Calculated density and shortest interatomic distance for 9 crystals that contain yttrium are tabulated here. Method: PBEsol, program: unnamed code.

```
crystal,structure,density (g/cm³),shortest distance (Å)
YP,zinc blende,3.3,2.69
Rb3YF6,Fm-3m,3.5,2.15
YAl3,P6_3/mmc,3.7,2.75
Cs2YAgCl6,Fm-3m,3.8,2.61
YAs,zinc blende,4.2,2.77
YZnCuP2,P3m1,5.4,2.36
YCo5,P6/mmm,8.1,2.40
YTaN3,R3c,8.2,2.00
YPt3,Cu3Au type,16.7,2.87
```

YPt3 has the highest density (16.7 g/cm³), YP the lowest (3.3 g/cm³). In this set, the shortest interatomic distance does not follow the density in any clear way.